Listed in this table are 10 crystals of space group R3m that contain germanium, together with their volume per atom, effective electron mass and effective hole mass. All values were calculated with r2SCAN using VASP.

| crystal | volume per atom (Å³) | electron mass (mₑ) | hole mass (mₑ) |
|---|---|---|---|
| Si3Ge2 | 21.15 | 0.29 | 0.16 |
| CsKGe2I6 | 44.35 | 0.31 | 0.19 |
| Ge3PbTe4 | 30.91 | 0.21 | 0.29 |
| Ge4SnTe2S3 | 24.73 | 0.26 | 0.37 |
| CdGeTeS | 25.44 | 0.23 | 0.42 |
| Zr4NiPt3Ge4 | 18.91 | 1.28 | 0.46 |
| Ge3Sn2Te4Se | 28.98 | 0.25 | 0.52 |
| GePb3Te4 | 34.16 | 0.19 | 0.55 |
| YGe3H3O6 | 14.64 | 0.85 | 2.77 |
| LuGe3H3O6 | 14.48 | 0.87 | 3.24 |

A tendency is apparent: the volume per atom is mostly smaller in those crystals where the effective electron mass is larger. An exception is found in CsKGe2I6 and CdGeTeS. The effective electron mass of CsKGe2I6 is larger (0.31 mₑ against 0.23 mₑ), but its volume per atom, at 44.35 Å³, is larger than that of CdGeTeS, at 25.44 Å³. The largest volume per atom in the table belongs to CsKGe2I6 (44.35 Å³). The smallest is that of LuGe3H3O6 (14.48 Å³).